### Calculated layer spacing, energy above the bulk and mean nearest-neighbour distance for sheets that contain gallium

10 sheets that contain gallium. Columns: layer spacing, energy above the bulk and mean nearest-neighbour distance. Values calculated with SevenNet-0+D3(BJ), run in SevenNet.

| crystal | form | layer spacing (Å) | energy above the bulk (J/m²) | mean nearest-neighbour distance (Å) |
|---|---|---|---|---|
| Ga2In2SeS3 | 2 layers | 8.0806 | 0.30 | 2.405 |
| Ga2SeS | 4 layers | 7.9304 | 0.31 | 2.406 |
| Ga3InSe2S2 | 2 layers | 8.0903 | 0.28 | 2.407 |
| GaInS2 | 2 layers | 7.9511 | 0.29 | 2.443 |
| Ga2TeSe | 2 layers | 8.1559 | 0.33 | 2.497 |
| GaIn3Se2S2 | 2 layers | 8.2611 | 0.29 | 2.502 |
| GaInSeS | 4 layers | 8.0756 | 0.30 | 2.504 |
| GaGeTe | 2 layers | 11.8086 | 0.30 | 2.519 |
| GaIn3Se4 | 2 layers | 8.3567 | 0.30 | 2.589 |
| GaIn3TeSe3 | 2 layers | 8.4280 | 0.29 | 2.613 |

Of all entries, GaIn3TeSe3 has the largest mean nearest-neighbour distance and Ga2In2SeS3 the smallest (2.613 Å and 2.405 Å). Crystals with a larger mean nearest-neighbour distance mostly have a larger layer spacing as well. GaInS2 and Ga2In2SeS3 go against the trend. Mean nearest-neighbour distance: 2.443 Å and 2.405 Å. Layer spacing: 7.9511 Å and 8.0806 Å, so the layer spacing of GaInS2 is smaller.